Calculated maximum atomic spin moments for crystals of space group Pmmm

The maximum atomic spin moments of 14 crystals of space group Pmmm were calculated with LDA, using FLEUR, and are collected in the table. The crystal structures had been relaxed beforehand with PBEsol. The column for mean atomic mass is derived from the formula and does not depend on the calculations.

```
crystal,mean atomic mass (u),max. spin moment of an atom (μB)
MnFe2Pd5Pt4,123.3,3.6
FeCoPdPt,104.1,2.9
CoPdPtRu,115.4,1.3
FeCoCuPd,71.2,2.8
Fe4CoNiPt2,91.4,2.6
FeCoPdRh,81.0,2.8
TaCoNiIr,122.7,0.0
MnCoPd2,81.7,3.3
Mn2PdPt,102.8,3.3
MnFeCoPd,69.0,3.3
MnFeNiPt,91.1,2.9
Mn2Fe3Co3,56.8,2.4
MnFe2Ni5Pt4,103.4,3.2
Fe2NiPt,91.4,2.6
```

The mean atomic mass shows no systematic dependence on the maximum atomic spin moment among these crystals.